### Data on band gaps for crystals that contain selenium

Calculations with v2-sregTM in VASP supplied the band gaps shown here for 8 crystals that contain selenium. Prior to these calculations, r2SCAN was used to relax the structures. Unlike the other columns, the mean atomic mass comes directly from the formula, not from calculation.

```
crystal      structure  mean atomic mass (u)  band gap (eV)
InAgSe2           Amm2                    95           0.00
YSe          rock salt                    84           0.00
ZrZnCu2Se4       I-42m                    75           0.90
Cu3AsSe4         I-42m                    73           0.00
Ca2TeSe          P-6m2                    72           2.38
LiInSe2           R-3m                    70           1.19
Mg2TeSe           P3m1                    64           2.18
Al3CuAs2Se2      P-4m2                    57           1.21
```

Mean atomic mass and band gap tend to move in opposite directions here: where the mean atomic mass is higher, the band gap is usually smaller. Ca2TeSe and Al3CuAs2Se2 run against this tendency: Ca2TeSe has the higher mean atomic mass of the two (72 u against 57 u), yet its band gap is larger (2.38 eV against 1.21 eV). Close in mean atomic mass, at 73 u and 72 u, the crystals Cu3AsSe4 and Ca2TeSe still differ markedly in band gap, with 0.00 eV and 2.38 eV.